Computed Young's modulus, density and volume per atom across crystals that contain selenium

For 9 crystals that contain selenium, the Young's modulus, density and volume per atom were calculated with PET-MAD-S 1.6 using UPET. The results are given below.

| crystal | structure | Young's modulus (GPa) | density (g/cm³) | volume per atom (Å³) |
|---|---|---|---|---|
| Pb6Te3Se2S | Cm | 55.98 | 7.899 | 31.81 |
| Hg10TeSe8S | Cm | 34.96 | 7.758 | 29.94 |
| SnSe2 | Fd-3m | 56.57 | 5.666 | 27.03 |
| Sn3SeS2 | P-3m1 | 69.81 | 5.396 | 25.60 |
| Ti2ZnCdSe2C2 | Pmm2 | 67.14 | 5.113 | 18.49 |
| K2ZrWSe6 | P4/mmm | 78.33 | 5.112 | 26.86 |
| LiAsSe2 | P4/mmm | 79.33 | 5.067 | 19.64 |
| Mg3Zn6Cd3Se8S4 | Cm | 57.65 | 4.514 | 23.95 |
| K6TaNbSe8 | R3 | 17.88 | 3.631 | 32.59 |

At 79.33 GPa, the Young's modulus of LiAsSe2 is the highest in the set. That of K6TaNbSe8, 17.88 GPa, is the lowest. In most cases, a larger volume per atom goes with a lower Young's modulus. The tendency does not hold for K2ZrWSe6 and Ti2ZnCdSe2C2. Although K2ZrWSe6 has the larger volume per atom, 26.86 Å³ compared with 18.49 Å³, its Young's modulus of 78.33 GPa is higher than the 67.14 GPa of Ti2ZnCdSe2C2. These calculations do not establish whether all of the crystals can be made. Some of them exist only on paper.